Calculated work function and mean nearest-neighbour distance of films with (10-10) faces

For 9 films with (10-10) faces, the work function and mean nearest-neighbour distance were calculated with PBEsol using the unnamed code. The results are collected in the following table.

| crystal | crystal structure | film | work function (eV) | mean nearest-neighbour distance (Å) |
|---|---|---|---|---|
| GaCuO2(10-10) | R-3m | 6.9 Å | 5.7 | 1.839 |
| YZrN2(10-10) | R-3m | 9.5 Å | 3.7 | 2.182 |
| Zr2TaN3(10-10) | – | 8 Å, Ta at the surface | 3.8 | 2.186 |
| Ta2AlC(10-10) | P6_3/mmc | 5.3 Å | 4.4 | 2.274 |
| ZnGa2Ni(10-10) | P-3m1 | 6.7 Å | 4.2 | 2.348 |
| MnInCu4(10-10) | P6_3mc | 8.4 Å | 4.5 | 2.505 |
| TiCu3Sn2(10-10) | – | 11 Å, Ti at the surface | 4.8 | 2.508 |
| Zn3Ga3AgAu2(10-10) | – | 12 Å, Ag at the surface | 4.6 | 2.640 |
| LuS(10-10) | NiAs type | 9.4 Å | 3.7 | 2.647 |

LuS(10-10) shows the largest mean nearest-neighbour distance, 2.647 Å, whereas GaCuO2(10-10) shows the smallest, 1.839 Å. The table does not suggest any clear connection between the work function and the mean nearest-neighbour distance.